Calculations with PBEsol in Quantum ESPRESSO 7.5 give the minimum optical phonon frequency, shear modulus and linear thermal expansion coefficient at 300 K of the 10 crystals of space group Cmcm shown in the table.

```
crystal,min. optical phonon at Γ (cm⁻¹),shear modulus (GPa),linear thermal expansion at 300 K (×10⁻⁶/K)
VAlO4,180,70.2,5.80
CaSi,151,41.1,12.77
VGaO4,148,58.4,6.37
MgSO4,145,50.8,13.17
HfSi,118,98.4,7.28
VInO4,102,42.0,4.81
CaGe,91,36.7,15.25
CdSO4,42,27.3,6.92
BaPb,41,14.1,16.32
InI,24,11.3,39.03
```

The shear modulus and the minimum optical phonon frequency tend to rise together: where the shear modulus is higher, the minimum optical phonon frequency is usually higher too. Compare HfSi and CaSi: the shear modulus is 98.4 GPa for HfSi and 41.1 GPa for CaSi, so HfSi has the higher shear modulus. Its minimum optical phonon frequency, however, is lower: 118 cm⁻¹ against 151 cm⁻¹. The series VAlO4 70.2 GPa, VGaO4 58.4 GPa, VInO4 42.0 GPa varies only one element down a group of the periodic table. The shear modulus falls at every step.